Calculated values of maximum shift of a host atom, gap between filled and empty levels and outward shift of the neighbours for point defects in crystals that contain tin

We calculate the maximum shift of a host atom, gap between filled and empty levels and outward shift of the neighbours of 8 point defects in crystals that contain tin with PBE in VASP, and the table below gives the results.

| crystal | crystal structure | defect | max. shift of a host atom (Å) | gap between filled and empty levels (eV) | mean outward shift of neighbours (Å) |
|---|---|---|---|---|---|
| SnBiSbTe4 | – | Sn vacancy, sheet, cell of 27 atoms | 0.39 | 0.00 | −0.1 |
| Si2Sn | P3m1 | Sn vacancy (site 2 of 2), cell of 23 atoms | 0.55 | 0.00 | −0.5 |
| Si4GeSn | Imm2 | Si vacancy (next to 2 Ge and 2 Si), cell of 29 atoms | 0.27 | 0.00 | −0.2 |
| MnSnO3 | R-3 | Mn-on-Sn antisite, cell of 40 atoms | 0.21 | 0.33 | −0.1 |
| Si4GeSnN8 | R3m | N vacancy (next to 3 Si and 1 Sn), cell of 27 atoms | 0.55 | 0.00 | 0.0 |
| Si4SnC5 | Imm2 | C vacancy (next to 3 Si), cell of 29 atoms | 0.33 | 0.18 | 0.0 |
| SiGeSnN4 | P2_1/m | Ge-on-Sn antisite, cell of 28 atoms | 0.16 | 1.53 | −0.1 |
| Si7Sn | P-43m | Sn-on-Si antisite (next to 4 Si), cell of 32 atoms | 0.18 | 0.19 | 0.2 |

Crystals with a larger maximum shift of a host atom mostly have a smaller gap between filled and empty levels. The Mn-on-Sn antisite in MnSnO3 and the Sn-on-Si antisite in Si7Sn go against this tendency: the Mn-on-Sn antisite in MnSnO3 has the larger maximum shift of a host atom (0.21 Å against 0.18 Å), yet its gap between filled and empty levels is larger, 0.33 eV against 0.19 eV.